# Calculated band gap and electron affinity for films that contain zinc

This table lists the band gap and electron affinity of 10 films that contain zinc. All values were calculated with PBE in CP2K.

| crystal | crystal structure | film | band gap (eV) | electron affinity (eV) |
|---|---|---|---|---|
| NaZnSb(100) | P4/nmm | 4.5 Å | 0.366 | 3.09 |
| MgZnCdTe3(11-20) | P3m1 | 4.5 Å | 2.362 | 3.18 |
| Zn2SeS(10-10) | P6_3mc | 3.4 Å | 2.266 | 3.57 |
| Mg2ZnCdO4(110) | P4mm | 6.6 Å | 1.093 | 3.82 |
| MnZnSO(11-20) | P3m1 | 5.5 Å | 0.805 | 3.92 |
| MgZn3O4(10-10) | – | 11 Å, Mg at the surface | 1.237 | 3.92 |
| ZnSe(10-10) | wurtzite | 14.0 Å | 1.534 | 4.16 |
| ZnSiN2(11-20) | R3m | 9.3 Å | 1.149 | 4.29 |
| ZnGeN2(010) | Pna2_1 | 16.2 Å | 1.570 | 4.43 |
| ZnO(110) | – | 10 Å, Zn at the surface | 1.155 | 4.90 |

MgZnCdTe3(11-20) has the largest band gap in the table, at 2.362 eV. NaZnSb(100) has the smallest band gap, at 0.366 eV. Sort the crystals by the electron affinity, and the band gap shows no clear pattern.